The numbers in this table are calculated, not measured: minimum direct gaps for 7 crystals that contain cadmium, from LDA runs in GPAW 26.7.0. Structures come from an earlier relaxation with HSE06. The mean atomic mass is not a calculated result. It follows directly from the formula.

```
crystal             minimum direct gap (eV)  mean atomic mass (u)
In2CdSiO6 (R-3)                        1.43                    47
CdSnO3 (R-3)                           1.19                    56
CdS (P4_2/mnm)                         0.98                    72
CdSn5S6 (C2/m)                         0.32                    75
CdSe (wurtzite)                        0.32                    96
CdCu2SiTe4 (I-42m)                     0.28                    97
CdCuAgSiTe4 (I-4)                      0.15                   103
```

The minimum direct gap runs from 0.15 eV for CdCuAgSiTe4 up to 1.43 eV for In2CdSiO6. Mean atomic mass and minimum direct gap tend to move in opposite directions here: where the mean atomic mass is higher, the minimum direct gap is mostly smaller.